# Lattice parameter a and minimum direct gap in crystals of space group Pa-3 from calculations

I calculated the lattice parameter a and minimum direct gap of 14 crystals of space group Pa-3 with LAK. The program used was VASP 6.6.1. The results are collected in the table. Unlike the other values, the mean atomic mass is not a result of the calculations. It is taken from the formula.

```
crystal,a (Å),minimum direct gap (eV),mean atomic mass (u)
OsSe2,6.0433,0.58,116.1
OsS2,5.6929,0.80,84.8
PtAs2,6.0834,0.98,115.0
PtN2,4.8782,1.73,74.4
SnO2,5.1412,1.82,50.2
GeO2,4.7230,2.04,34.9
InHO2,5.3704,2.53,37.0
MgS2,6.1262,3.33,29.5
MgH2,4.7885,4.15,8.8
ScHO2,5.2435,4.67,19.5
MgO2,4.8406,4.89,18.8
LuHO2,5.4914,5.35,52.0
SiO2,4.4567,5.48,20.0
AlHO2,4.7723,6.66,15.0
```

The minimum direct gap and the mean atomic mass seem to move in opposite directions. There may be exceptions to this. The trend does not hold for LuHO2 and MgS2. LuHO2 has a minimum direct gap of 5.35 eV, while MgS2 has 3.33 eV. However, LuHO2 has a mean atomic mass of 52.0 u, which is higher than the 29.5 u of MgS2. Of the crystals in the table, 5 contain hydrogen. Their mean minimum direct gap is 4.67 eV. The mean minimum direct gap of all others is 2.41 eV. Of all crystals in the table, AlHO2 has the largest minimum direct gap, at 6.66 eV. OsSe2 has the smallest minimum direct gap, at 0.58 eV. The series SiO2 5.48 eV, GeO2 2.04 eV, SnO2 1.82 eV follows one group of the periodic table downward. The minimum direct gap becomes smaller at every step.